## Table of band gap and formation energy: crystals that contain calcium

Below are band gap and formation energy for 10 crystals that contain calcium. The values come from PBE calculations run in CP2K 2026.2.

```
crystal             band gap (eV)  formation energy (eV/atom)
Ba2CaSn3O9 (Amm2)             0.2                       -2.00
CaLiAlAs2 (Pmmm)              0.0                       -0.25
BaCaTi2O6 (P4/mmm)            1.7                       -3.09
BaCaTi2O6 (P-6m2)             1.6                       -2.86
CaZrSeO2 (P4/mmm)             1.8                       -2.50
Ca2TaSnO6 (P4/mmm)            0.0                       -2.38
SrCaW2O8 (I-4)                4.3                       -2.73
CaLiAlSb2 (Pmmm)              0.0                       -0.10
CaIrO3 (Cmcm)                 0.0                       -1.68
CaPd5 (P6/mmm)                0.0                       -0.35
```

Of all entries, CaLiAlSb2 shows the highest formation energy (-0.10 eV/atom) and BaCaTi2O6 (P4/mmm) the lowest (-3.09 eV/atom). Formation energy and band gap tend to move in opposite directions. A higher formation energy usually comes with a smaller band gap.

CaZrSeO2 and BaCaTi2O6 (P-6m2) go against this. CaZrSeO2 has the higher formation energy (-2.50 eV/atom against -2.86 eV/atom), yet its band gap is larger: 1.8 eV against 1.6 eV. Averaged over the 7 crystals that contain oxygen, the formation energy comes to -2.46 eV/atom. Over the others it comes to -0.23 eV/atom.